The table below lists the bulk modulus and estimated Vickers hardness of 7 crystals of space group P-43m, all calculated with r2SCAN in GPAW 26.7.0.

| crystal | bulk modulus (GPa) | estimated Vickers hardness (GPa) |
|---|---|---|
| Al3InP4 | 86 | 6.97 |
| Al4SbP3 | 79 | 6.87 |
| GaIn3As4 | 61 | 4.91 |
| Si7C | 112 | 12.30 |
| Si3C5 | 251 | 35.01 |
| Ge5C3 | 139 | 16.30 |
| Ge7C | 86 | 9.09 |

Of the crystals in the table, Si3C5 has the highest estimated Vickers hardness, 35.01 GPa, and GaIn3As4 has the lowest, 4.91 GPa. In most cases, the crystal with the higher bulk modulus also has the higher estimated Vickers hardness.